We calculated the band gap and mean nearest-neighbour distance of 11 crystals that contain oxygen with PBEsol, using VASP. The results are shown in the table below.

| crystal | structure | band gap (eV) | mean nearest-neighbour distance (Å) |
|---|---|---|---|
| HfNbSn2O6 | Fm-3m | 0.000 | 2.1782 |
| GeSnO2 | P2_1/m | 0.200 | 2.0350 |
| Ca2NbAlO6 | P4/mmm | 1.086 | 2.0323 |
| ScAlBi2O6 | C2/m | 1.446 | 1.9856 |
| CaTi2PbO6 | Pmm2 | 2.339 | 1.9651 |
| HfGeO4 | P2_12_12 | 3.095 | 1.9156 |
| Hf3SiO8 | C2/m | 2.741 | 1.9096 |
| WMoTe2O12 | P4/mmm | 0.284 | 1.8909 |
| TiAlO3 | R-3 | 0.000 | 1.8889 |
| SiSn3O8 | P-4m2 | 2.079 | 1.7867 |
| CrW3O12 | P4 | 0.000 | 1.7815 |

If we compare the band gap with the mean nearest-neighbour distance, no clear pattern appears. Knowing one of them here does not tell us much about the other. With PBEsol, calculated band gaps are usually somewhat smaller than measured ones.